The table lists substitution energy and density of states near the Fermi level for 12 point defects in crystals that contain strontium. All values were calculated at the PBEsol level with Quantum ESPRESSO.

```
crystal,crystal structure,defect,substitution energy (eV),DOS within 0.4 eV of the Fermi level (states/eV per atom)
SrCaZr2Al8,R3m,"Ti-doped, cell of 48 atoms",0.83,0.49
Sr3CrN3,P6_3/m,"Fe-doped, cell of 28 atoms",1.08,0.32
SrPd5,P6/mmm,"Ba-doped, cell of 36 atoms",0.20,0.85
Sr2Sc2As2C,P-6m2,"Ge-doped, cell of 28 atoms",-1.70,0.45
SrPtSi,P2_13,"La-doped, cell of 24 atoms",-0.45,0.29
SrPd2Ge2,I4/mmm,"Au-doped, cell of 25 atoms",0.55,0.52
SrPd3O4,Pm-3n,"F-doped, cell of 32 atoms",-0.15,0.25
SrTl,P4/mmm,"K-doped, +2.4% biaxial strain in the (001) plane, cell of 32 atoms",1.02,0.58
SrCd,CsCl type,"K-doped, cell of 32 atoms",1.03,0.73
SrAl2Si2,P-3m1,"Pb-doped, cell of 30 atoms",1.23,0.17
SrPd2,cubic Laves,"Co-doped, cell of 24 atoms",1.78,0.58
Sr2TiRuO6,P4/mmm,"H-doped, cell of 40 atoms",3.20,0.42
```

The values of substitution energy give no clear indication of density of states near the Fermi level here. Substitution energy ranges from -1.70 eV for Ge-doped Sr2Sc2As2C to 3.20 eV for H-doped Sr2TiRuO6.